Table of formation energy, lattice parameter a and band gap, crystals of space group Fm-3m that contain bromine

Listed here are 8 crystals of space group Fm-3m that contain bromine together with their formation energy, lattice parameter a and band gap, each calculated with PBEsol in VASP. Calculations of this kind do not establish whether all of these crystals can be made, and some of them exist only on paper.

```
crystal,formation energy (eV/atom),a (Å),band gap (eV)
Cs3YBr6,-1.9619,12.1723,4.070
Cs3LaBr6,-1.9633,12.4723,4.055
Cs3ScBr6,-1.9022,11.8818,3.369
Cs3InBr6,-1.5371,11.9359,2.827
Rb2SeBr6,-1.0922,10.4632,1.569
Na2CuPbBr6,-0.9542,10.7342,0.000
K2AgWBr6,-0.8483,10.5683,0.000
Cs2CdHgBr6,-1.2512,11.0343,0.000
```

Crystals with a higher formation energy tend to have a smaller band gap. Cs3YBr6 and Cs3LaBr6 run against this tendency. Cs3YBr6 has the higher formation energy of the two (-1.9619 eV/atom against -1.9633 eV/atom), yet its band gap is larger (4.070 eV against 4.055 eV).